Data brief on crystals with the fluorite structure: elastic constant C12 and band gap

I ran LDA calculations in Quantum ESPRESSO 7.5 on 8 crystals with the fluorite structure, and the table below collects their elastic constant C12 and band gap. Mean atomic masses come from the chemical formulas and are not part of the computed results.

```
crystal  C12 (GPa)  mean atomic mass (u)  band gap (eV)
BaCl2         27.3                 69.41          5.345
CdF2          88.8                 50.14          2.911
CaF2          59.5                 26.02          7.358
NiSi2        145.2                 38.29          0.000
NiGe2        111.2                 67.98          0.000
NbH2         151.6                 31.64          0.000
BaF2          55.2                 58.44          6.665
SrF2          58.3                 41.87          6.940
```

For elastic constant C12, the range runs from 27.3 GPa for BaCl2 up to 151.6 GPa for NbH2. On the whole, a higher elastic constant C12 mostly comes with a smaller band gap here. CaF2 and BaCl2 do not fit the tendency. With 59.5 GPa against 27.3 GPa, CaF2 has the higher elastic constant C12, while its band gap of 7.358 eV is larger than the 5.345 eV of BaCl2. The series CaF2 59.5 GPa, SrF2 58.3 GPa, BaF2 55.2 GPa varies a single element down its group. The elastic constant C12 falls throughout.